### Crystals that contain titanium and their shear modulus, density and transverse speed of sound

The table below lists shear modulus, density and transverse speed of sound for 14 crystals that contain titanium, all calculated at the HSE06 level with the unnamed code.

```
crystal              shear modulus (GPa)  density (g/cm³)  transverse speed of sound (km/s)
Ti3N2 (R-3m)                      159.15              5.2                             5.530
HfTi3CN3 (Pm-3m)                  198.32              7.7                             5.068
TiAl (P4/mmm)                      84.68              3.9                             4.672
TiCo2Si2 (I4/mmm)                 109.37              6.0                             4.283
Ti2TaSi2 (P4/mbm)                 119.74              7.3                             4.042
HfTi2N (Cmmm)                     111.06              8.1                             3.701
ZrTi3Ni4Ge4 (P-43m)                93.07              6.9                             3.666
Ti2Co3Ir3 (R-3m)                  164.12             13.8                             3.452
Ti3GeN4O2 (P1)                     36.31              3.2                             3.364
Ti4Ni3PtGe4 (P-43m)                86.51              7.7                             3.358
ZrTiAg (P4/nmm)                    47.81              7.1                             2.588
TiPd7 (Fm-3m)                      65.73             11.1                             2.435
TiNbMo2 (F-43m)                    50.80              8.6                             2.426
TiTaW2 (Heusler)                   60.10             15.2                             1.990
```

The highest transverse speed of sound in the table belongs to Ti3N2, at 5.530 km/s, and the lowest to TiTaW2, at 1.990 km/s. With some exceptions, the crystals whose transverse speed of sound is higher also show a higher shear modulus. The trend does not hold for TiAl and Ti2Co3Ir3. Although TiAl has the higher transverse speed of sound (4.672 km/s against 3.452 km/s), its shear modulus is lower: 84.68 GPa against 164.12 GPa.